The table lists the longitudinal speed of sound, transverse speed of sound and Young's modulus of 13 crystals of space group P-4m2 that contain arsenic, all calculated with PBEsol in VASP.

| crystal | longitudinal speed of sound (km/s) | transverse speed of sound (km/s) | Young's modulus (GPa) |
|---|---|---|---|
| Al3InAs2N2 | 6.1 | 3.2 | 129 |
| ZnSnAs2 | 4.3 | 2.4 | 80 |
| GaIn3As4 | 4.2 | 2.3 | 74 |
| AlInAs2 | 4.7 | 2.6 | 82 |
| Li2Mg2BiAs | 4.3 | 2.6 | 70 |
| Nb2Fe2SbAs | 6.1 | 3.3 | 242 |
| Mg2Ag2SbAs | 3.9 | 1.6 | 42 |
| GaAlAs2 | 5.3 | 3.0 | 103 |
| In6SbAs2P3 | 4.2 | 2.3 | 70 |
| GaBAs2 | 5.9 | 3.5 | 163 |
| Ga4AsP3 | 5.8 | 3.4 | 126 |
| Al4Sb3As | 4.9 | 2.7 | 78 |
| Li2ZnCdAs2 | 4.6 | 2.7 | 92 |

Sorting the table by transverse speed of sound shows the longitudinal speed of sound increasing for the most part. Ga4AsP3 and Al3InAs2N2 do not fit the pattern. With 3.4 km/s, Ga4AsP3 has a higher transverse speed of sound than Al3InAs2N2 with 3.2 km/s, yet the longitudinal speed of sound of Ga4AsP3 (5.8 km/s) is lower than that of Al3InAs2N2 (6.1 km/s).